## Data brief: ionisation energy, electron affinity, surface energy and band gap of films that contain fluorine

Below are ionisation energy, electron affinity, surface energy and band gap of 9 films that contain fluorine. None of the values is measured. They were computed in GPAW 26.7.0 with r2SCAN.

```
crystal,crystal structure,film,ionisation energy (eV),electron affinity (eV),surface energy (J/m²),band gap (eV)
Cs2PtF6(110),Fm-3m,12.7 Å,6.93,4.0,0.2,2.978
YOF(100),P4/nmm,7.6 Å,5.51,1.0,1.1,4.549
RbNaF2(110),P4/mmm,7.9 Å,5.77,0.6,0.1,5.198
BaClF(100),P4/nmm,10.9 Å,6.30,0.7,0.5,5.638
RbAsF6(11-20),R-3,11.4 Å,9.89,3.4,0.1,6.500
MgF2(001),rutile,4.5 Å,7.94,1.4,1.2,6.582
SrF2(111),fluorite,9.9 Å,8.10,0.9,0.4,7.197
Cs2SiF6(110),Fm-3m,12.5 Å,8.16,0.7,0.2,7.466
BeF2(0001),P3_121,8.7 Å,10.16,2.1,1.0,8.033
```

The trend is positive. A higher ionisation energy usually comes with a larger band gap. Not every pair fits. For Cs2PtF6(110), the ionisation energy is 6.93 eV, higher than the 5.77 eV of RbNaF2(110). Its band gap of 2.978 eV is smaller than the 5.198 eV of RbNaF2(110). The highest ionisation energy belongs to BeF2(0001), at 10.16 eV. The lowest belongs to YOF(100), at 5.51 eV.